For 12 crystals that contain oxygen, effective hole mass and effective electron mass were calculated with MS2, using VASP. The results are tabulated below. Geometry came from a prior PBE relaxation. The mass column is derived from the formula alone.

```
crystal,structure,hole mass (mₑ),electron mass (mₑ),mean atomic mass (u)
LaAl2BiO6,I-42m,1.30,0.298,49.78
VAl2SbO8,P3m1,1.98,0.965,29.55
LaAlO3,I4/mcm,1.40,0.542,42.78
TaSbO4,Cmmm,1.18,0.443,61.12
Mg5HgO6,P2/m,1.10,0.289,34.84
ZrHf3O8,I-42d,1.91,0.639,62.89
LiMg6GaO8,P4/mmm,1.41,0.422,21.91
Li2TaNbO6,R-3,1.82,0.615,38.37
Sc2AlBiO6,R3,2.47,0.871,42.19
ZrGeO4,Cmmm,1.74,0.354,37.98
Mg5ZnO6,P2/m,1.24,0.316,23.57
Lu4AlGa3O12,R3,1.89,0.332,56.40
```

In most pairs of crystals, the one with the larger effective electron mass also has the larger effective hole mass. Compare LaAlO3 and Lu4AlGa3O12: effective electron mass is 0.542 mₑ and 0.332 mₑ, effective hole mass is 1.40 mₑ and 1.89 mₑ. So LaAlO3 has the larger effective electron mass but the smaller effective hole mass.